**Chlorine-doped crystals that contain oxygen: substitution energy, gap between filled and empty levels and maximum atomic spin moment**

The table lists the substitution energy, gap between filled and empty levels and maximum atomic spin moment of 12 chlorine-doped crystals that contain oxygen. All values were calculated with PBEsol in VASP 6.6.1.

| crystal | crystal structure | defect | substitution energy (eV) | gap between filled and empty levels (eV) | max. spin moment of an atom (μB) |
|---|---|---|---|---|---|
| Hf2TiVO8 | Pm | Cl-doped, cell of 24 atoms | 2.629 | 0.065 | 1.60 |
| Ni3TeO6 | R3 | Cl-doped, cell of 40 atoms | 2.473 | 0.000 | 1.56 |
| Cs3TaO8 | I-42m | Cl-doped, cell of 24 atoms | -0.209 | 0.431 | 0.41 |
| TiO2 | C2 | Cl-doped, cell of 24 atoms | 3.011 | 0.221 | 0.34 |
| ZrO2 | P4_2/nmc | Cl-doped, cell of 24 atoms | 6.420 | 0.081 | 0.32 |
| ZrTiO4 | Pmc2_1 | Cl-doped, cell of 24 atoms | 3.334 | 0.107 | 0.31 |
| Ca2GeO4 | P2_1/c | Cl-doped, cell of 28 atoms | 3.636 | 0.364 | 0.27 |
| LiBO2 | P2_1/c | Cl-doped, cell of 32 atoms | 4.803 | 1.050 | 0.24 |
| Ta2O5 | Pbam | Cl-doped, cell of 28 atoms | 3.397 | 0.000 | 0.20 |
| Si2N2O | Cmc2_1 | Cl-doped, cell of 30 atoms | 6.433 | 0.229 | 0.16 |
| YIO | – | Cl-doped, sheet, cell of 24 atoms | 5.988 | 0.000 | 0.10 |
| ThO2 | I4/mmm | Cl-doped, −2% biaxial strain in the (001) plane, cell of 24 atoms | 7.213 | 0.000 | 0.07 |

The maximum atomic spin moment is largest for Cl-doped Hf2TiVO8, at 1.60 μB, and smallest for Cl-doped ThO2, at 0.07 μB. A trend links the two properties. When the maximum atomic spin moment is larger, the substitution energy is usually lower. An exception is Cl-doped ZrO2. Its maximum atomic spin moment of 0.32 μB is larger than the 0.20 μB of Cl-doped Ta2O5. Its substitution energy of 6.420 eV is higher than the 3.397 eV of Cl-doped Ta2O5. Cl-doped Hf2TiVO8 and Cl-doped Cs3TaO8 form another counterexample. The maximum atomic spin moment of Cl-doped Hf2TiVO8 is larger (1.60 μB against 0.41 μB), while its substitution energy is higher (2.629 eV against -0.209 eV).